## Calculated elastic constant C33, bulk modulus and mean nearest-neighbour distance of crystals that contain barium

Calculations with optB88-vdW in CP2K gave the elastic constant C33, bulk modulus and mean nearest-neighbour distance of 7 crystals that contain barium, which are collected in the table below.

| crystal | C33 (GPa) | bulk modulus (GPa) | mean nearest-neighbour distance (Å) |
|---|---|---|---|
| BaIBr (P3m1) | 11.77 | 13.31 | 3.3153 |
| BaSnO2 (P4mm) | 45.09 | 52.76 | 2.3739 |
| BaZrS3 (P3m1) | 73.84 | 62.72 | 2.6973 |
| BaTiS3 (P3m1) | 85.36 | 62.05 | 2.6041 |
| Ba2TiO4 (I4/mmm) | 160.91 | 105.70 | 2.2329 |
| Ba2ZrO4 (I4/mmm) | 192.12 | 111.16 | 2.2823 |
| Ba2HfO4 (I4/mmm) | 194.31 | 114.02 | 2.2696 |

No crystal in the table exceeded Ba2HfO4 in elastic constant C33 (194.31 GPa), and none fell below BaIBr (11.77 GPa). The table showed a tendency for the elastic constant C33 to be higher in crystals where the bulk modulus was higher. One exception was BaZrS3, whose bulk modulus of 62.72 GPa was higher than the 62.05 GPa of BaTiS3, while its elastic constant C33, 73.84 GPa, was lower than that of BaTiS3, 85.36 GPa. The elastic constant C33 increased steadily along the series Ba2TiO4 160.91 GPa, Ba2ZrO4 192.12 GPa, Ba2HfO4 194.31 GPa, in which a single element was replaced by the one below it in the same group.